Calculated band gap and bulk modulus of crystals with the zinc-blende structure

In this example, 16 crystals with the zinc-blende structure are compared. Their band gap and bulk modulus were calculated with LDA, using Quantum ESPRESSO.

\begin{tabular}{lrr}
\hline
crystal & band gap (eV) & bulk modulus (GPa) \\
\hline
NaF & 5.457 & 42.3 \\
HgTe & 0.000 & 47.8 \\
MgSe & 2.544 & 51.1 \\
HgSe & 0.000 & 57.9 \\
CdSe & 0.363 & 58.1 \\
HgS & 0.000 & 67.3 \\
BeSe & 2.392 & 84.1 \\
ZnS & 2.124 & 87.5 \\
GaP & 1.393 & 90.5 \\
BAs & 1.107 & 147.4 \\
InN & 0.000 & 148.7 \\
ScN & 2.305 & 158.4 \\
ZnO & 0.703 & 162.8 \\
BP & 1.146 & 175.2 \\
GaN & 1.941 & 202.1 \\
TaC & 0.000 & 247.8 \\
\hline
\end{tabular}

A mean band gap of 0.000 eV is found for the 3 crystals that contain mercury, and one of 1.652 eV for all the others. A clear link between band gap and bulk modulus is not apparent in this set of crystals.